**Films with (110) faces and their calculated work function, surface energy and density of states near the Fermi level**

The table lists the work function, surface energy and density of states near the Fermi level of 18 films with (110) faces, calculated with r2SCAN in VASP.

| crystal | crystal structure | film | work function (eV) | surface energy (J/m²) | DOS within 0.2 eV of the Fermi level (states/eV per atom) |
|---|---|---|---|---|---|
| Sc5NiAg4(110) | P4/mmm | 6.9 Å | 3.47 | 1.24 | 0.932 |
| LaSe(110) | rock salt | 8.5 Å | 2.35 | 0.97 | 0.600 |
| RuO2(110) | rutile | 6.3 Å | 5.71 | 1.42 | 0.766 |
| BeNi(110) | CsCl type | 7.3 Å | 5.15 | 2.55 | 0.465 |
| Ta2Ni3(110) | P4/nmm | 8.9 Å | 4.75 | 2.39 | 0.581 |
| LaB6(110) | Pm-3m | 8.8 Å | 4.95 | 2.92 | 0.290 |
| TiFe(110) | CsCl type | 12.4 Å | 4.52 | 2.93 | 0.577 |
| Nb8In(110) | I4/mmm | 13.9 Å | 4.52 | 2.58 | 1.083 |
| RhO2(110) | rutile | 9.5 Å | 6.65 | 1.49 | 0.758 |
| Al4GaCo5(110) | P4/mmm | 8.0 Å | 4.93 | 2.30 | 0.608 |
| Ti2TaBi(110) | P4/mmm | 12.3 Å | 4.18 | 1.28 | 0.806 |
| Ta(110) | bcc | 7.0 Å | 4.86 | 2.54 | 1.267 |
| LaPt2Si2(110) | P4/nmm | 8.5 Å | 3.98 | 1.26 | 0.272 |
| GaFe(110) | CsCl type | 6.1 Å | 4.44 | 0.87 | 0.491 |
| CaHg(110) | CsCl type | 15.8 Å | 3.20 | 0.64 | 0.612 |
| SrCd(110) | CsCl type | 8.4 Å | 2.83 | 0.59 | 0.923 |
| MnRhSb(110) | half-Heusler | 8.5 Å | 4.41 | 1.21 | 0.573 |
| Ta2CN(110) | Cmc2_1 | 8.2 Å | 2.93 | 2.86 | 0.350 |

Ta(110) has the highest density of states near the Fermi level in the table (1.267 states/eV per atom), and LaPt2Si2(110) the lowest density of states near the Fermi level (0.272 states/eV per atom). The surface energy shows no systematic dependence on the density of states near the Fermi level among these crystals.